The table below contains 6 point defects in crystals that contain bromine, together with their distance to the site's neighbours and change in volume per atom as calculated in UPET with PET-OMat-S+D3(BJ).

| crystal | crystal structure | defect | mean distance to neighbours (Å) | change in volume (%) |
|---|---|---|---|---|
| RbBr | P4/mmm | 25% Se, +1% biaxial strain in the (001) plane | 3.533 | 1.609 |
| Mg2IBr3 | P3m1 | 25% S | 2.463 | −2.448 |
| Hg3Te2Br2 | I2_13 | S-doped, cell of 28 atoms | 2.461 | −0.785 |
| NiIBr | R3m | S-doped, cell of 24 atoms | 2.289 | −2.132 |
| BiBr3 | P-31m | 16.7% Te | 3.023 | 0.075 |
| Na2BrF | P4/mmm | S-doped, cell of 32 atoms | 2.638 | −0.794 |

- The table shows a tendency for the change in volume per atom to be larger in crystals whose distance to the site's neighbours is larger.
- An exception is found in Mg2IBr3 with 25% S and S-doped Hg3Te2Br2: although the distance to the site's neighbours of Mg2IBr3 with 25% S is larger (2.463 Å against 2.461 Å), its change in volume per atom is smaller than that of S-doped Hg3Te2Br2 (−2.448 % against −0.785 %).
- Although the distance to the site's neighbours of Mg2IBr3 with 25% S (2.463 Å) is close to that of S-doped Hg3Te2Br2 (2.461 Å), their change in volume per atom differs clearly: −2.448 % against −0.785 %.
- The distance to the site's neighbours ranges from 2.289 Å for S-doped NiIBr to 3.533 Å for RbBr with 25% Se.